**Computed change in volume per atom, density of states near the Fermi level and distance to the site's neighbours of point defects in crystals that contain titanium**

The table below lists the change in volume per atom, density of states near the Fermi level and distance to the site's neighbours of 19 point defects in crystals that contain titanium, calculated with r2SCAN in VASP 6.6.1.

| crystal | crystal structure | defect | change in volume (%) | DOS within 0.4 eV of the Fermi level (states/eV per atom) | mean distance to neighbours (Å) |
|---|---|---|---|---|---|
| HfTiC2 | R-3m | 14.3% Nb | −0.83 | 0.1 | 2.24 |
| TiCo2 | cubic Laves | 12.5% Zr | 1.60 | 1.3 | 2.82 |
| Zr2TiN3 | P2/m | 25% Nb | −2.12 | 0.4 | 2.22 |
| Ti3TaSi4 | Pmmm | Sc-doped, cell of 32 atoms | 1.43 | 0.6 | 2.86 |
| TiMo3CN3 | P3m1 | 16.7% W | 0.30 | 0.5 | 2.12 |
| TiAl3 | C2/m | Hf-doped, cell of 24 atoms | 1.53 | 0.5 | 2.88 |
| TiAlCu2 | Heusler | 25% V | −0.46 | 0.4 | 2.60 |
| Hf2TiNbN4 | P2/m | Bi-doped, cell of 32 atoms | 2.93 | 0.4 | 2.33 |
| TiWSi2 | P-6m2 | 12.5% Ga | 0.62 | 0.5 | 2.82 |
| TiTa2Si2 | P4/mbm | Sb-doped, cell of 30 atoms | 2.29 | 0.4 | 2.72 |
| Ti3IrSi4 | Pm | 25% Bi | 15.39 | 0.6 | 2.93 |
| Zr3Ti3C2N4 | Pmm2 | 16.7% Hf | −0.46 | 0.3 | 2.21 |
| TiNbAl2Ru4 | P4/mmm | Zn-doped, cell of 32 atoms | 0.00 | 0.6 | 2.65 |
| ZrTiPd2Si4 | Pm | 25% Ge | 2.57 | 0.4 | 2.74 |
| ZrTiSi2 | Pmc2_1 | 12.5% Nb | −1.05 | 0.4 | 2.71 |
| TiNbC2 | R-3m | V-doped, cell of 28 atoms | −0.80 | 0.3 | 2.16 |
| HfTiN2 | P-3m1 | 5.56% C | 0.53 | 0.3 | 2.21 |
| Ti | hcp | 5.56% Sr | 5.20 | 1.2 | 3.07 |
| TiH2 | fluorite | Fe-doped, cell of 24 atoms | −1.68 | 0.4 | 1.87 |

Crystals with a larger change in volume per atom tend to have a larger distance to the site's neighbours as well, though the trend is not strict. Compare HfTiN2 with 5.56% C with ZrTiSi2 with 12.5% Nb. The former has the larger change in volume per atom, 0.53 % against −1.05 %, but its distance to the site's neighbours is smaller, 2.21 Å against 2.71 Å.